The table lists the work function, mean nearest-neighbour distance and surface energy of 9 films with (001) faces that contain nitrogen, all calculated with PBEsol in VASP.

| crystal | crystal structure | film | work function (eV) | mean nearest-neighbour distance (Å) | surface energy (J/m²) |
|---|---|---|---|---|---|
| HfN(001) | rock salt | 6.7 Å | 2.3 | 2.185 | 1.71 |
| ZrHfN2(001) | I4_1/amd | 6.8 Å | 2.3 | 2.195 | 1.66 |
| ZrNb2CN2(001) | I4/mmm | 6.7 Å | 2.8 | 2.157 | 1.39 |
| Zr2HfN3(001) | Immm | 14.4 Å | 2.9 | 2.206 | 2.82 |
| TiNbN2(001) | I4_1/amd | 8.6 Å | 2.9 | 2.107 | 1.49 |
| ZrTi4N5(001) | Immm | 15.2 Å | 3.1 | 2.064 | 2.94 |
| TaNb4N5(001) | I4/m | 4.3 Å | 3.1 | 2.147 | 1.34 |
| Ti2CrN3(001) | Immm | 4.4 Å | 3.6 | 2.026 | 3.02 |
| Hf2Ti3N5(001) | Immm | 15.3 Å | 3.6 | 2.120 | 3.16 |

The mean nearest-neighbour distance ranged from 2.026 Å for Ti2CrN3(001) to 2.206 Å for Zr2HfN3(001). In most cases, a larger work function went with a smaller mean nearest-neighbour distance. The tendency did not hold for Zr2HfN3(001) and HfN(001). Zr2HfN3(001) had a work function of 2.9 eV and a mean nearest-neighbour distance of 2.206 Å, while HfN(001) had 2.3 eV and 2.185 Å, so the larger work function came with the larger mean nearest-neighbour distance.